The table below lists the calculated Poisson's ratio and elastic constant C44 of 18 crystals that contain indium, obtained with LDA in CP2K 2026.2.

| crystal | structure | Poisson's ratio | C44 (GPa) |
|---|---|---|---|
| ScAlIn2O6 | P-6m2 | 0.3248 | 85 |
| AlInS3 | R32 | 0.3227 | 33 |
| In2GeTe4 | R-3m | 0.3166 | 12 |
| Ga2InBi2P | I-4m2 | 0.3134 | 28 |
| YIn3 | Cu3Au type | 0.3020 | 34 |
| In4Sb3P | P-43m | 0.2963 | 31 |
| AlIn2SbAs2 | P3m1 | 0.2935 | 25 |
| GaIn3As4 | P-43m | 0.2917 | 39 |
| InBSb2 | P-4m2 | 0.2910 | 41 |
| AlIn3Sb3P | R3m | 0.2877 | 22 |
| AlInSbAs | P3m1 | 0.2850 | 23 |
| In2Se3 | R-3m | 0.2830 | 16 |
| GaIn2Sb3 | P3m1 | 0.2815 | 22 |
| Al2GaIn3P6 | P3m1 | 0.2791 | 36 |
| GaInSe2 | P-3m1 | 0.2718 | 8 |
| InBAsN | P3m1 | 0.2674 | 44 |
| Ga2InAs2P | I-4m2 | 0.2656 | 50 |
| InN | rock salt | 0.2570 | 128 |

For these crystals, the Poisson's ratio and the elastic constant C44 appear to vary independently of each other. A close match in Poisson's ratio does not guarantee a similar elastic constant C44. For ScAlIn2O6 and AlInS3, the Poisson's ratio is 0.3248 and 0.3227, while the elastic constant C44 is 85 GPa and 33 GPa. Among these crystals, ScAlIn2O6 has the highest Poisson's ratio at 0.3248, while InN has the lowest at 0.2570. These calculations cannot show whether all of the crystals here can be made, and a few of them exist only on paper so far.